None of the numbers below were measured. The density of states near the Fermi level and mean nearest-neighbour distance of these 7 crystals that contain tantalum were calculated with vdW-DF-cx in SIESTA 5.4.2. The mean atomic mass is not a calculated result. It follows directly from each crystal's formula.

| crystal | structure | DOS within 0.2 eV of the Fermi level (states/eV per atom) | mean nearest-neighbour distance (Å) | mean atomic mass (u) |
|---|---|---|---|---|
| TaMoS4 | Pm | 0.453 | 2.430 | 67.52 |
| Ti3TaSi4 | Pm | 0.480 | 2.484 | 54.61 |
| TaPtSe4 | P2/m | 0.554 | 2.576 | 115.32 |
| Ti2TaMoSi4 | Pmm2 | 0.436 | 2.618 | 60.62 |
| TaMo2Te4Se2 | P3m1 | 0.477 | 2.697 | 115.69 |
| Ta3Sb | Pm-3n | 0.356 | 2.711 | 166.15 |
| TaIrWMo | F-43m | 1.036 | 2.737 | 163.24 |

The mean nearest-neighbour distance generally follows the mean atomic mass. Crystals with a higher mean atomic mass mostly show a larger mean nearest-neighbour distance, even if not all of them do. The trend does not hold for TaMoS4 and Ti3TaSi4. With 67.52 u against 54.61 u, TaMoS4 is the one whose mean atomic mass is higher, but its mean nearest-neighbour distance is smaller (2.430 Å against 2.484 Å).